The following table contains the band gap and ionisation energy of 18 films with (11-20) faces. All values are calculated, using PBE in Quantum ESPRESSO 7.5.

\begin{tabular}{lrrrr}
\hline
crystal & crystal structure & film & band gap (eV) & ionisation energy (eV) \\
\hline
Ca2HN(11-20) & P-3m1 & 5.3 Å & 0.73 & 2.6 \\
Ga3SbAs2(11-20) & P3m1 & 8.4 Å & 0.86 & 4.8 \\
AlAuO2(11-20) & P6\_3/mmc & 4.4 Å & 0.87 & 5.0 \\
Ga4InSb5(11-20) & R3m & 4.5 Å & 0.96 & 4.8 \\
ZrSiC2(11-20) & P6\_3mc & 8.3 Å & 0.98 & 3.7 \\
ZnGeAsP(11-20) & R3m & 4.0 Å & 1.17 & 5.5 \\
Si3Sn(11-20) & R3m & 8.1 Å, H-capped & 1.17 & 4.7 \\
InP(11-20) & wurtzite & 8.4 Å & 1.42 & 5.4 \\
CdPbSeS(11-20) & R3m & 8.3 Å & 1.46 & 5.0 \\
AlInS3(11-20) & R3c & 12.7 Å & 1.46 & 6.4 \\
BaMg2P2(11-20) & P-3m1 & 8.8 Å & 1.52 & 4.1 \\
ScGaIn2O6(11-20) & P-6m2 & 6.9 Å & 1.57 & 5.7 \\
Zn3Cd2TeS4(11-20) & R3m & 6.1 Å & 1.75 & 5.6 \\
Li2WGeO6(11-20) & R-3 & 7.6 Å & 2.00 & 7.3 \\
AlGaO3(11-20) & R-3 & 4.9 Å & 2.00 & 6.7 \\
Zn2TeSe(11-20) & P3m1 & 6.3 Å & 2.05 & 5.7 \\
LiAlO2(11-20) & R-3m & 4.2 Å & 2.49 & 5.3 \\
PbSb2O6(11-20) & P-31m & 5.4 Å & 2.53 & 6.9 \\
\hline
\end{tabular}

Crystals with a larger band gap tend to have a higher ionisation energy as well. The tendency does not hold for LiAlO2(11-20) and AlInS3(11-20). Although the band gap of LiAlO2(11-20) is larger (2.49 eV, compared with 1.46 eV), its ionisation energy of 5.3 eV is lower than the 6.4 eV of AlInS3(11-20). Another exception concerns BaMg2P2(11-20) and AlAuO2(11-20). Of the two, BaMg2P2(11-20) has the larger band gap, 1.52 eV as opposed to 0.87 eV. Its ionisation energy, however, is lower than that of AlAuO2(11-20), at 4.1 eV against 5.0 eV.